Computed band gap, ionisation energy and electron affinity of films that contain antimony

The table below lists the band gap, ionisation energy and electron affinity of 10 films that contain antimony, calculated with PBE in SIESTA. Before these calculations, the structures were relaxed with a different method, PBEsol.

| crystal | crystal structure | film | band gap (eV) | ionisation energy (eV) | electron affinity (eV) |
|---|---|---|---|---|---|
| CaMg2Sb2(0001) | P-3m1 | 22.4 Å | 1.159 | 3.577 | 2.42 |
| GeSb2Te2Se2(0001) | R-3m | 13.0 Å | 0.492 | 4.086 | 3.59 |
| AlSb(110) | zinc blende | 19.6 Å | 0.627 | 4.648 | 4.02 |
| GaSb(110) | zinc blende | 4.3 Å | 1.043 | 4.657 | 3.61 |
| GaInSb2(11-20) | R3m | 4.5 Å | 1.146 | 4.692 | 3.55 |
| In2SbP(11-20) | R3m | 8.8 Å | 1.082 | 4.714 | 3.63 |
| AlGaSbP(11-20) | R3m | 6.1 Å | 0.000 | 4.889 | 4.82 |
| GaIn4Sb2P3(11-20) | R3m | 4.3 Å | 1.625 | 5.043 | 3.42 |
| Ga2SbP(11-20) | P3m1 | 4.1 Å | 1.556 | 5.165 | 3.61 |
| KSbO3(11-20) | R-3 | 5.4 Å | 2.526 | 5.915 | 3.39 |

At the upper end of the band gap values is KSbO3(11-20) with 2.526 eV. At the lower end is AlGaSbP(11-20) with 0.000 eV. As a rule, though not without exceptions, a larger band gap goes together with a smaller electron affinity in this table. Compare In2SbP(11-20) with GeSb2Te2Se2(0001). The band gap is 1.082 eV for In2SbP(11-20) and 0.492 eV for GeSb2Te2Se2(0001), so it is larger for In2SbP(11-20), yet the electron affinity of In2SbP(11-20), 3.63 eV, is larger than the 3.59 eV of GeSb2Te2Se2(0001). CaMg2Sb2(0001) and GaInSb2(11-20) are practically equal in band gap (1.159 eV, 1.146 eV) yet differ clearly in electron affinity (2.42 eV, 3.55 eV).